Scope: 7 crystals that contain zinc. Quantities: effective hole mass and band gap. All were calculated with HLE17 in VASP. Before these calculations, the structures were relaxed with HSE06.

```
crystal	structure	hole mass (mₑ)	band gap (eV)
ZnTe	P6_422	0.19	0.88
ZnSiAs2	I-42d	0.20	1.33
Ba3ZnP2O	P4/mmm	0.53	1.43
ZnSiAsP	I2_12_12_1	0.33	2.07
Mg2ZnCdTe4	Cm	0.55	2.12
ZnSiAsP	P-4	0.37	2.12
ZnSiP2	I-42d	0.38	2.34
```

The band gap of ZnSiP2 is the largest in the set (2.34 eV). The band gap of ZnTe is the smallest (0.88 eV). The trend is positive. Crystals whose effective hole mass is larger usually show a larger band gap. Compare Ba3ZnP2O and ZnSiAsP (P-4). Effective hole mass: 0.53 mₑ and 0.37 mₑ. Band gap: 1.43 eV and 2.12 eV. So Ba3ZnP2O has the larger effective hole mass but the smaller band gap. The 4 crystals that contain phosphorus have a mean band gap of 1.99 eV. The others average 1.44 eV.